The table lists the outward shift of the neighbours, density of states near the Fermi level and maximum shift of a host atom of 10 point defects in crystals that contain titanium, as calculated with PBE in VASP 6.6.1.

| crystal | crystal structure | defect | mean outward shift of neighbours (Å) | DOS within 0.4 eV of the Fermi level (states/eV per atom) | max. shift of a host atom (Å) |
|---|---|---|---|---|---|
| KLiTi4O8 | F-43m | O vacancy (3-fold site), cell of 27 atoms | 0.243 | 0.51 | 0.571 |
| Sr2TiRuO6 | I4/m | O vacancy (site 2 of 2), cell of 29 atoms | 0.087 | 0.54 | 0.160 |
| ZrTiC2 | P4/mmm | Zr-on-Ti antisite, cell of 32 atoms | 0.056 | 0.16 | 0.057 |
| Ti2CN | P4/mmm | Ti vacancy (next to 4 C and 2 N), cell of 31 atoms | 0.055 | 0.29 | 0.077 |
| Zr3TiN4 | Pm-3m | Zr-on-Ti antisite, cell of 32 atoms | 0.045 | 0.36 | 0.045 |
| HfTi6N7 | C2/m | Hf-on-Ti antisite (site 2 of 3), cell of 28 atoms | 0.036 | 0.40 | 0.047 |
| HfTiCN | P4/mmm | C-on-N antisite, +0.5% biaxial strain in the (001) plane, cell of 32 atoms | -0.015 | 0.26 | 0.056 |
| TiTaSi2 | R-3m | Ti-on-Ta antisite, cell of 28 atoms | -0.024 | 0.55 | 0.024 |
| HfTi2N3 | I4/mmm | Ti-on-Hf antisite, cell of 30 atoms | -0.029 | 0.41 | 0.038 |
| TiFe | CsCl type | Fe vacancy, cell of 31 atoms | -0.058 | 0.44 | 0.058 |

A tendency is seen for the maximum shift of a host atom to rise with the outward shift of the neighbours: a larger outward shift of the neighbours mostly goes with a larger maximum shift of a host atom. This tendency is not followed by the Zr-on-Ti antisite in Zr3TiN4 and the Fe vacancy in TiFe. Although the Zr-on-Ti antisite in Zr3TiN4 has the larger outward shift of the neighbours (0.045 Å, compared with -0.058 Å for the Fe vacancy in TiFe), its maximum shift of a host atom of 0.045 Å is smaller than the 0.058 Å of the Fe vacancy in TiFe. For the O vacancy in KLiTi4O8 a maximum shift of a host atom of 0.571 Å was obtained, the largest in the set, and for the Ti-on-Ta antisite in TiTaSi2 one of 0.024 Å, the smallest.